For 10 crystals that contain selenium, volume per atom and band gap were computed with PBEsol, using Quantum ESPRESSO, and are collected below.

| crystal | structure | volume per atom (Å³) | band gap (eV) |
|---|---|---|---|
| SrAl2B2Se7 | R32 | 30.63 | 1.887 |
| Sr3GeSe4 | Pm-3m | 28.03 | 1.007 |
| Pb3TeSeS | I4mm | 29.33 | 0.286 |
| La2PSe | P4/mmm | 26.93 | 0.000 |
| NiAuSe2 | Amm2 | 20.66 | 0.000 |
| V2CoSe4 | C2/m | 15.99 | 0.000 |
| Mn5Se8 | C2/m | 17.82 | 0.000 |
| Ge2SeS | P4/mmm | 20.30 | 0.000 |
| Fe2PSe5 | I4_1/amd | 22.02 | 0.000 |
| WSeO6 | P4/mmm | 13.04 | 0.000 |

The largest volume per atom in the table belongs to SrAl2B2Se7 (30.63 Å³), the smallest volume per atom to WSeO6 (13.04 Å³). Sorting by volume per atom roughly sorts by band gap as well, with a larger volume per atom usually meaning a larger band gap. Compared with Sr3GeSe4, Pb3TeSeS has a larger volume per atom, 29.33 Å³ against 28.03 Å³, and nevertheless a smaller band gap, 0.286 eV against 1.007 eV. Usually PBEsol gives band gaps below the measured ones.